**Table of substitution energy, change in volume per atom and distance to the site's neighbours for point defects in crystals that contain scandium**

This table holds the substitution energy, change in volume per atom and distance to the site's neighbours that I calculated for 14 point defects in crystals that contain scandium. The calculations were done with r2SCAN in the unnamed plane-wave code.

```
crystal    crystal structure                                                             defect  substitution energy (eV)  change in volume (%)  mean distance to neighbours (Å)
YScAlInO6                 R3                                         Zn-doped, cell of 40 atoms                     6.277                   1.6                             2.06
ScAlIn2O6                 R3                                         Zn-doped, cell of 40 atoms                     6.105                   1.4                             2.08
ScGa2N3               P6_3mc                                          C-doped, cell of 48 atoms                     3.403                   0.5                             2.06
Sc2C               CdI2 type                                         Na-doped, cell of 27 atoms                     2.372                   1.3                             2.57
ScAlIn2N4               P2/m  Cd-doped, −1% biaxial strain in the (001) plane, cell of 32 atoms                     2.021                   0.0                             2.32
ScPtSb          half-Heusler                                         Hf-doped, cell of 48 atoms                     1.567                   0.1                             2.70
YSc3Al2N6                 C2                                         Mg-doped, cell of 36 atoms                     1.469                   0.2                             2.29
ScNi2            cubic Laves                                         Ca-doped, cell of 24 atoms                     1.327                   1.4                             2.93
Sc2InN3                P-3m1                                         Sn-doped, cell of 48 atoms                     0.768                  -0.2                             2.24
ScB2                  P6/mmm                                         Lu-doped, cell of 54 atoms                     0.526                   0.6                             2.55
Sc6InCd                P-6m2                                         Zr-doped, cell of 24 atoms                     0.225                  -0.3                             3.18
Sc6In2CN               Fm-3m                                         Ga-doped, cell of 40 atoms                     0.049                  -0.7                             3.14
SrSc2O4                 Cmcm                                          Y-doped, cell of 42 atoms                    -0.445                  -1.3                             2.37
Sc2BiP              P6_3/mmc                                         As-doped, cell of 32 atoms                    -1.226                  -1.4                             2.83
```

I separated the 4 crystals that contain aluminium from the rest. Their mean distance to the site's neighbours is 2.19 Å, that of the rest 2.66 Å. Sorting by distance to the site's neighbours shows a tendency: the crystals with a larger distance to the site's neighbours mostly have a lower substitution energy. An exception is Na-doped Sc2C: its distance to the site's neighbours (2.57 Å) is larger than that of Sn-doped Sc2InN3 (2.24 Å), yet its substitution energy (2.372 eV) is higher than that of Sn-doped Sc2InN3 (0.768 eV). All defects are taken as neutral. Their energies refer to atoms exchanged with the pure elements.